# Computed density and mean nearest-neighbour distance of elemental crystals

Calculations with r2SCAN+D4, run in VASP, gave the density and mean nearest-neighbour distance of 10 elemental crystals, which are listed in the table.

```
crystal  structure  density (g/cm³)  mean nearest-neighbour distance (Å)
S           P3_221            2.205                               2.0566
Be             hcp            1.904                               2.2095
As            R-3m            5.710                               2.5168
Te          P3_121            6.123                               2.8476
Li             bcc            0.550                               3.0085
Bi            R-3m            9.703                               3.0724
Sb             hcp            6.899                               3.1077
Mg             fcc            1.792                               3.1696
Sb             bcc            7.670                               3.2473
K              bcc            0.865                               4.6031
```

The mean nearest-neighbour distance ranged from 2.0566 Å for S to 4.6031 Å for K, so these two crystals had the smallest and the largest mean nearest-neighbour distance in the set. No clear connection between the mean nearest-neighbour distance and the density was found in this set. Although their mean nearest-neighbour distance was almost equal, at 3.1077 Å for Sb (hcp) and 3.1696 Å for Mg, the density differed clearly, with 6.899 g/cm³ for Sb (hcp) and 1.792 g/cm³ for Mg.